This entry collects the transverse speed of sound, elastic constant C12 and shear modulus of 15 crystals with the cubic perovskite structure that contain oxygen. The values are results of PBEsol calculations performed with VASP 6.6.1.

```
crystal  transverse speed of sound (km/s)  C12 (GPa)  shear modulus (GPa)
LaScO3                                4.0       79.1                96.36
NaTaO3                                4.1       73.7               116.60
TlBiO3                                2.4       62.4                56.62
RbNbO3                                4.6       83.5               123.37
SnPbO3                                3.1       97.5                86.34
TiGeO3                                4.2      123.2                88.73
BaTiO3                                4.3      110.1               116.43
GaBiO3                                3.2      128.0                97.44
PbBiO3                                2.3       72.6                48.66
TiSnO3                                3.9      126.1                92.76
LiNbO3                                5.0       73.5               100.53
LaCuO3                                3.5      119.0                91.82
TaAgO3                                3.2      105.2                91.71
SrVO3                                 4.6      123.0               119.32
CsNbO3                                4.2       94.5               118.44
```

For the crystals listed, knowledge of the elastic constant C12 gives little indication of the shear modulus. Averaged over the 3 crystals that contain titanium, the elastic constant C12 amounts to 119.8 GPa. For the others, the average is 92.7 GPa.